# Worked example: work function and density of states near the Fermi level for films with (110) faces

This exercise uses calculated data for 6 films with (110) faces. The table gives work function and density of states near the Fermi level, obtained with PBEsol in GPAW with local orbitals. The crystal structures were relaxed beforehand with r2SCAN.

```
crystal        crystal structure    film  work function (eV)  DOS within 0.2 eV of the Fermi level (states/eV per atom)
TaO2(110)               I4_1/amd   4.3 Å                 3.4                                                      0.373
LiMgPdSn(110)              F-43m   6.8 Å                 3.9                                                      0.401
GaSnTe2(110)              P4/mmm  15.2 Å                 4.6                                                      0.499
TiAu4(110)                  I4/m  13.7 Å                 4.9                                                      0.578
MnPt(110)                 P4/mmm  10.1 Å                 4.7                                                      0.599
ScS(110)               rock salt   5.5 Å                 3.0                                                      0.621
```

Does the density of states near the Fermi level follow the work function? For these crystals, no clear pattern emerges. For TiAu4(110) the work function is 4.9 eV, the largest value in the table. For ScS(110) it is 3.0 eV, the smallest value.